# Computed volume per atom, band gap, density and formation energy of crystals of space group Pmm2 that contain oxygen

The values in the table were obtained from vdW-DF-cx calculations in SIESTA 5.4.2 and cover the volume per atom, band gap, density and formation energy of 8 crystals of space group Pmm2 that contain oxygen.

```
crystal     volume per atom (Å³)  band gap (eV)  density (g/cm³)  formation energy (eV/atom)
TiMnBr2O2                   18.4            0.2              4.4                     -2.0519
TiHgCl2O2                   18.5            2.0              5.3                     -1.8301
ZrMnBr2O2                   20.4            1.4              4.6                     -2.2123
MnSnBr2O2                   20.2            0.0              5.0                     -1.2991
HfMnBr2O2                   20.2            1.7              5.8                     -2.2332
ZrTiSi2O8                   15.7            3.6              2.8                     -3.0824
ZrHfTiSiO8                  17.6            3.1              3.7                     -3.2353
Mg3ZnO4                     11.5            1.9              3.7                     -2.5119
```

The volume per atom and the density mostly rose together: crystals with a larger volume per atom generally showed a higher density. Against this tendency, ZrMnBr2O2 had a larger volume per atom than TiHgCl2O2 (20.4 Å³ against 18.5 Å³) but a density that was lower (4.6 g/cm³ against 5.3 g/cm³). Densities followed from a simple relation. The mean atomic mass in u was divided by the volume per atom in Å³, and the result was multiplied by 1.6605 to express it in g/cm³.

These calculations did not show whether all of these crystals can be made, and some of them exist only on paper.